For 17 crystals of three elements, we calculated the degree of spin polarisation near the Fermi level and net spin moment per atom with PBE in GPAW, and the results are listed in the table. The crystal structures were relaxed beforehand with a different method, PBEsol. Unlike the other columns, the mean atomic mass needs no calculation, since the formula alone fixes it.

| crystal | mean atomic mass (u) | degree of spin polarisation (%) | net moment per atom (μB) |
|---|---|---|---|
| Co2RhIr (P3m1) | 103.2 | 3.36 | 0.85 |
| MnNiPt (P3m1) | 102.9 | 5.73 | 1.42 |
| CrPtTe2 (P-3m1) | 125.6 | 5.84 | 0.78 |
| Co2NiRu (Cmmm) | 69.4 | 17.81 | 0.85 |
| VCo2N3 (P-3m1) | 35.1 | 30.99 | 0.16 |
| HfRuN2 (P4/mmm) | 76.9 | 31.45 | 0.10 |
| MnFe3N (P4/mmm) | 47.3 | 33.20 | 1.65 |
| Mn2TeSe (P-4m2) | 79.1 | 37.38 | 2.41 |
| TaMnSi (P-62m) | 88.0 | 41.68 | 0.20 |
| CeIr3B2 (P6/mmm) | 123.1 | 44.24 | 0.08 |
| GaCoRe2 (Heusler) | 125.3 | 47.49 | 0.29 |
| NiAsO3 (R-3c) | 36.3 | 54.60 | 0.24 |
| Co5CuPt2 (P3m1) | 93.5 | 60.57 | 1.11 |
| SrFeO2 (P4/mmm) | 43.9 | 61.29 | 0.74 |
| Co2NiAg (P3m1) | 71.1 | 68.30 | 0.96 |
| CoNiPd2 (P2/m) | 82.6 | 76.95 | 0.81 |
| HfVO4 (Cmmm) | 48.9 | 100.00 | 0.17 |

Sorting the table by net spin moment per atom does not put the degree of spin polarisation near the Fermi level in any recognisable order. Among the crystals that contain manganese, of which there are 4, the net spin moment per atom averages 1.42 μB. The rest of the table averages 0.55 μB. If we sort the table by net spin moment per atom, Mn2TeSe comes out on top with 2.41 μB and CeIr3B2 at the bottom with 0.08 μB.